What follows is a table of 10 crystals that contain iodine together with their formation energy and shear modulus, each value calculated with PET-MAD-S 1.6+D3(BJ) in UPET 0.3.1.

| crystal | formation energy (eV/atom) | shear modulus (GPa) |
|---|---|---|
| Bi4Se3SI4 (Pm) | −0.6332 | 8.98 |
| HfSnI8 (P2) | −0.9913 | 8.05 |
| HfPI (P3m1) | −1.0460 | 22.04 |
| ZrHfI8 (P2) | −1.3530 | 8.07 |
| Mg2CdHgI8 (Pm) | −1.0890 | 5.73 |
| AsTeI (P3m1) | −0.2574 | 14.43 |
| Ag4I3Cl (P3m1) | −0.4649 | 6.05 |
| MgCdI4 (P2_1/m) | −1.1748 | 5.51 |
| HgH4C3I2N (P-1) | −0.2227 | 4.25 |
| SnPb3I8 (P2/m) | −0.9430 | 6.87 |

Within this set of crystals, the shear modulus does not depend on the formation energy in any evident manner. Among all entries, HfPI shows the highest shear modulus and HgH4C3I2N the lowest shear modulus, with values of 22.04 GPa and 4.25 GPa respectively.